Minimum direct gap and effective hole mass of crystals of space group R-3

I calculated the minimum direct gap and effective hole mass of 8 crystals of space group R-3 with SCAN in VASP 6.6.1, and the table below lists the results. Before these calculations I relaxed the structures with PBEsol.

| crystal | minimum direct gap (eV) | hole mass (mₑ) |
|---|---|---|
| TiMnO3 | 1.8 | 2.558 |
| Na2MoSnO6 | 2.8 | 3.084 |
| Li2TaNbO6 | 3.4 | 1.808 |
| ScInO3 | 3.6 | 2.294 |
| La4Zr3O12 | 4.5 | 1.186 |
| ScAlO3 | 5.1 | 1.090 |
| Li8ZrO6 | 5.8 | 1.376 |
| Li8HfO6 | 6.3 | 1.284 |

The largest minimum direct gap here belongs to Li8HfO6, at 6.3 eV. At the other end is TiMnO3, with 1.8 eV. Where the effective hole mass is larger, the minimum direct gap tends to be smaller, with some exceptions.

Compare Li8ZrO6 with La4Zr3O12: the first has the larger effective hole mass (1.376 mₑ against 1.186 mₑ) and still the larger minimum direct gap (5.8 eV against 4.5 eV). For the 3 entries that contain lithium, the mean minimum direct gap comes to 5.2 eV, compared with 3.6 eV for all others.